The volume per atom and lattice parameter b shown here for 16 crystals of space group P2/m that contain nitrogen come from PBEsol calculations run in VASP.

| crystal | volume per atom (Å³) | b (Å) |
|---|---|---|
| Ta2W2CN | 12.80 | 3.06 |
| YAl2GaN4 | 10.14 | 3.09 |
| Sc3AlN4 | 10.55 | 3.10 |
| Zr7HfN8 | 11.75 | 3.22 |
| HfTi2N3 | 10.07 | 3.06 |
| ZrTi2VN4 | 9.79 | 3.03 |
| ZrTiN2 | 10.60 | 3.11 |
| Sc5GaN6 | 10.93 | 3.14 |
| HfTiNbRuN4 | 10.27 | 3.12 |
| Zr2Hf3CrN6 | 11.04 | 3.16 |
| HfNb2VN4 | 10.26 | 3.07 |
| ZrHfCN | 12.04 | 3.24 |
| Hf3Ti5N8 | 10.12 | 3.07 |
| Y3Sc2BN6 | 12.36 | 3.15 |
| Y6ScAlN8 | 13.20 | 3.34 |
| HfNb7N8 | 10.62 | 3.10 |

In most cases, the crystals with a larger lattice parameter b also show a larger volume per atom. Compare HfTiNbRuN4 with Ta2W2CN. Although the lattice parameter b of HfTiNbRuN4 is larger (3.12 Å against 3.06 Å), its volume per atom is smaller, at 10.27 Å³ against 12.80 Å³.